Table of transverse speed of sound, elastic constant C33 and Young's modulus for crystals that contain aluminium

Listed are 14 crystals that contain aluminium with their transverse speed of sound, elastic constant C33 and Young's modulus, as calculated with PBEsol in VASP.

| crystal | transverse speed of sound (km/s) | C33 (GPa) | Young's modulus (GPa) |
|---|---|---|---|
| ScAlN2 (P4/mmm) | 6.5 | 404.7 | 422.71 |
| AlRh (NiAs type) | 3.1 | 361.4 | 198.95 |
| AlBP2 (R3m) | 5.2 | 282.9 | 176.16 |
| TiAlN2 (I-42d) | 4.5 | 253.3 | 205.92 |
| Al2Cu (P-3m1) | 3.5 | 194.9 | 144.80 |
| AlGa4AsP4 (R3m) | 3.5 | 166.6 | 123.82 |
| HfAl (P4/mmm) | 2.7 | 166.1 | 166.45 |
| AlGa2SbP2 (P3m1) | 3.0 | 142.5 | 97.93 |
| AlCu2Ag2 (I4mm) | 2.1 | 139.8 | 104.21 |
| TiAl2Ag (P4/mmm) | 3.0 | 136.3 | 131.74 |
| MgAl3Si8 (R-3m) | 4.3 | 127.0 | 117.19 |
| AlIn2Sb3 (P3m1) | 2.1 | 86.5 | 59.10 |
| AlInSbP (P-4m2) | 2.6 | 85.4 | 76.13 |
| SrAlSiH (P3m1) | 3.7 | 59.4 | 102.73 |

The elastic constant C33 ranges from 59.4 GPa for SrAlSiH to 404.7 GPa for ScAlN2. The Young's modulus broadly follows the elastic constant C33: crystals whose elastic constant C33 is higher mostly have a higher Young's modulus. Although the elastic constant C33 of AlGa2SbP2 is higher than that of MgAl3Si8 (142.5 GPa against 127.0 GPa), its Young's modulus is lower (97.93 GPa against 117.19 GPa). Averaged over the 3 crystals that contain antimony, the elastic constant C33 is 104.8 GPa, compared with 208.4 GPa for the rest.